For 14 films with (100) faces, ionisation energy and minimum direct gap were calculated with PBEsol in VASP 6.6.1. The table sums up what came out.

```
crystal,crystal structure,film,ionisation energy (eV),minimum direct gap (eV)
MgH2(100),rutile,11.2 Å,6.0,3.38
Cd3Hg2Se5(100),I-4m2,8.7 Å,5.5,0.95
SiO2(100),P4_12_12,7.6 Å,8.0,5.63
GeO2(100),rutile,4.4 Å,8.6,2.77
Sc2O3(100),C2/m,11.3 Å,6.5,3.70
Zn2HgSe3(100),Imm2,6.1 Å,5.6,1.41
MgF2(100),rutile,11.6 Å,9.5,6.59
Sr4Sb2O(100),I4/mmm,9.9 Å,2.8,0.44
Cd3Te2Se(100),Imm2,6.8 Å,5.4,1.50
GaInO3(100),–,"13 Å, In at the surface",6.7,1.85
Y3P3S2O10(100),–,"10 Å, S at the surface",5.5,2.80
CuAgS(100),Cmcm,7.8 Å,5.5,1.58
Al2In2S5O(100),C2,4.5 Å,5.8,1.03
Hf5Se2O8(100),–,"12 Å, Se at the surface",5.3,0.36
```

MgF2(100) comes out on top for minimum direct gap with 6.59 eV, while Hf5Se2O8(100) sits at the bottom with 0.36 eV. In most cases a higher ionisation energy goes along with a larger minimum direct gap. The trend breaks for GeO2(100) and Sc2O3(100). With 8.6 eV against 6.5 eV, the ionisation energy of GeO2(100) is higher, while its minimum direct gap of 2.77 eV is smaller than the 3.70 eV of Sc2O3(100).